Zirconium interstitials: maximum shift of a host atom and defect formation energy

Here are 11 zirconium interstitials, each with its maximum shift of a host atom and defect formation energy as calculated with SevenNet-l3i5 in SevenNet.

```
crystal    crystal structure                             defect  max. shift of a host atom (Å)  defect formation energy (eV)
ZrSi2                   Cmcm  Zr interstitial, cell of 31 atoms                           1.93                          4.61
ZrHfTi2O8               Pmm2  Zr interstitial, cell of 25 atoms                           0.91                          2.08
Zr3TiO8                I-42m  Zr interstitial, cell of 25 atoms                           0.54                          1.74
Zr2HfTiO8                I-4  Zr interstitial, cell of 25 atoms                           0.52                          1.82
ZrC              zinc blende  Zr interstitial, cell of 33 atoms                           0.49                          3.44
ZrO2                  P2_1/c  Zr interstitial, cell of 25 atoms                           0.43                          3.94
ZrHfO4                    Pc  Zr interstitial, cell of 25 atoms                           0.39                          4.74
SrZrTeO6                P312  Zr interstitial, cell of 28 atoms                           0.39                         -3.88
Zr                       fcc  Zr interstitial, cell of 28 atoms                           0.35                          3.78
ZrHf3O8                 Amm2  Zr interstitial, cell of 25 atoms                           0.26                          4.59
Zr2SN2              P6_3/mmc  Zr interstitial, cell of 41 atoms                           0.22                          3.59
```

Sorting by defect formation energy leaves the maximum shift of a host atom scattered without a visible pattern. The highest defect formation energy belongs to the Zr interstitial in ZrHfO4 (4.74 eV), the lowest defect formation energy to the Zr interstitial in SrZrTeO6 (-3.88 eV). The Zr interstitial in ZrSi2 and the Zr interstitial in ZrHf3O8 have nearly the same defect formation energy (4.61 eV and 4.59 eV) but clearly different maximum shift of a host atom (1.93 Å and 0.26 Å).

The defects are neutral. Their energies are for atoms exchanged with the pure elements.